**Calculated electron affinity and interlayer binding energy for sheets that contain selenium**

This table covers 8 sheets that contain selenium. Listed are electron affinity and interlayer binding energy, calculated at the PBE+D3(BJ) level with GPAW 26.7.0.

| crystal | form | electron affinity (eV) | binding energy of the two layers (J/m²) |
|---|---|---|---|
| InSe | parallel, Se over In | 4.557 | 0.300 |
| HfSe2 | turned 180°, Se over a hollow | 5.539 | 0.431 |
| GaSe | parallel, Se over a hollow | 3.961 | 0.293 |
| Sc2CdSe4 | parallel, Se over a deeper Se | 4.141 | 0.288 |
| Bi2Te2Se | parallel, Te over Bi | 4.496 | 0.374 |
| Sb2Se3 | parallel, Se over Sb | 4.845 | 0.351 |
| TiSe2 | turned 180°, Se over Se | 5.621 | 0.358 |
| HfSeS | parallel, S over S | 5.051 | 0.390 |

Of all entries, HfSe2 shows the highest interlayer binding energy and Sc2CdSe4 the lowest: 0.431 J/m² against 0.288 J/m². Electron affinity generally follows interlayer binding energy: crystals whose interlayer binding energy is higher mostly have a larger electron affinity. The tendency does not hold for Bi2Te2Se and Sb2Se3. With interlayer binding energy values of 0.374 J/m² and 0.351 J/m², the electron affinity of Bi2Te2Se is smaller: 4.496 eV against 4.845 eV.